The mean nearest-neighbour distance and band gap of crystals of space group Cm

Calculations with r2SCAN, performed in VASP, provide the mean nearest-neighbour distance and band gap of 12 crystals of space group Cm, which are shown in the table. It should be kept in mind that such calculations do not establish whether each of these crystals can be synthesized. Some are known only as theoretical structures.

| crystal | mean nearest-neighbour distance (Å) | band gap (eV) |
|---|---|---|
| Ta3Nb3As5P | 2.5883 | 0.0 |
| TaNb2P3 | 2.5372 | 0.0 |
| Zn3CdHg2Se6 | 2.5069 | 0.5 |
| Mg5CdSe4S2 | 2.4970 | 3.1 |
| Si2Ge7Sn3 | 2.4884 | 0.0 |
| AlGaIn2As3P | 2.4696 | 0.9 |
| AlInP2 | 2.4085 | 1.9 |
| WMoBiP3 | 2.4070 | 0.0 |
| MgZn2S3 | 2.3490 | 3.0 |
| Si7C | 2.1408 | 0.0 |
| TaWN2 | 2.0145 | 0.0 |
| TaNb3N4O4 | 1.9364 | 2.1 |

No clear connection between the mean nearest-neighbour distance and the band gap can be seen among these crystals.